# Films with (110) faces: work function and density of states near the Fermi level

For 10 films with (110) faces, the table gives work function and density of states near the Fermi level. Everything in it was computed with r2SCAN in VASP. For the geometries, I used structures that had already been relaxed with PBE, a different method.

| crystal | crystal structure | film | work function (eV) | DOS within 0.2 eV of the Fermi level (states/eV per atom) |
|---|---|---|---|---|
| FeCo(110) | CsCl type | 6.0 Å | 4.85 | 0.60 |
| CoNiCu(110) | I4mm | 5.3 Å | 4.65 | 0.97 |
| LaZn(110) | CsCl type | 13.3 Å | 3.08 | 0.90 |
| Al3NiRu(110) | I4mm | 8.7 Å | 4.65 | 0.42 |
| Nb3Ni2(110) | – | 12 Å, Ni at the surface | 4.07 | 1.18 |
| AlFe2N3(110) | – | 9 Å, Al at the surface | 4.62 | 0.31 |
| Pt(110) | fcc | 4.2 Å | 5.34 | 2.46 |
| K(110) | bcc | 11.2 Å | 2.42 | 0.84 |
| Li3Hg(110) | Fm-3m | 9.2 Å | 3.27 | 0.47 |
| MgCd(110) | Pmma | 4.1 Å | 3.66 | 0.47 |

Pt(110) has the largest work function in the table (5.34 eV), and K(110) has the smallest work function (2.42 eV). In this set, knowing the density of states near the Fermi level doesn't tell you much about the work function.